## Results for crystals of three elements: density and mean nearest-neighbour distance

We calculated the density and mean nearest-neighbour distance of 11 crystals of three elements with SevenNet-0+D3(BJ), using SevenNet 0.13.0, and the results are given below. The mean atomic mass followed directly from the chemical formula.

```
crystal          structure  density (g/cm³)  mean atomic mass (u)  mean nearest-neighbour distance (Å)
ZrSi3S8               P2/m             3.04                    36                                 2.34
HfGeO4              P6_3mc             3.42                    53                                 1.78
AlGa5As6              P3m1             4.98                    69                                 2.46
Ge2CO2               I-4m2             5.27                    38                                 1.85
Ga2TeSe                R3m             5.30                    87                                 2.50
ZrHfS4              I4_1/a             5.48                    66                                 2.54
BaZrO3    cubic perovskite             6.06                    55                                 2.29
ZnSnN2              Pna2_1             6.41                    53                                 2.06
In2HgTe4               I-4             6.46                   134                                 2.83
HfWO5               Pmn2_1             7.25                    63                                 1.91
ZrHfO4               P-4m2             8.22                    56                                 2.08
```

For mean nearest-neighbour distance, the extremes were In2HgTe4 at 2.83 Å and HfGeO4 at 1.78 Å. Crystals with a higher mean atomic mass mostly had a larger mean nearest-neighbour distance as well. A counterexample was HfWO5 compared with ZrSi3S8. Its mean atomic mass of 63 u exceeded the 36 u of ZrSi3S8, but its mean nearest-neighbour distance of 1.91 Å was smaller than the 2.34 Å of ZrSi3S8.